The table below lists the minimum direct gap and mean nearest-neighbour distance of 17 crystals of three elements, all calculated with PBEsol in VASP.

| crystal | minimum direct gap (eV) | mean nearest-neighbour distance (Å) |
|---|---|---|
| Mg2N2O7 (C2/m) | 0.458 | 1.48 |
| ZrSi3O8 (R3m) | 4.617 | 1.64 |
| SnSiO4 (P6_3mc) | 2.955 | 1.66 |
| Al5BN6 (R3) | 4.325 | 1.76 |
| LiBrF6 (R-3) | 3.763 | 1.92 |
| Zr3Si3N8 (R-3m) | 1.470 | 1.97 |
| GaInN2 (P6_3mc) | 0.204 | 1.98 |
| GaInN2 (Pna2_1) | 0.620 | 2.00 |
| BeAl2C2 (P-3m1) | 2.902 | 2.02 |
| Sc3AlN4 (Imm2) | 1.781 | 2.05 |
| CaZnF4 (Cmmm) | 4.900 | 2.07 |
| Y3InN4 (Pmmm) | 0.722 | 2.39 |
| MgTiS3 (R-3) | 1.088 | 2.40 |
| Mg4Se3S (P-6m2) | 2.174 | 2.57 |
| In4BrCl3 (P4/mmm) | 0.732 | 3.25 |
| BaSnTe2 (R-3m) | 1.198 | 3.27 |
| CsKTe (half-Heusler) | 2.247 | 3.68 |

Within this set, the minimum direct gap of a crystal gives little indication of its mean nearest-neighbour distance. The minimum direct gap ranges from 0.204 eV for GaInN2 (P6_3mc) to 4.900 eV for CaZnF4. For the 4 crystals that contain indium, the minimum direct gap averages 0.570 eV. The remaining entries average 2.606 eV.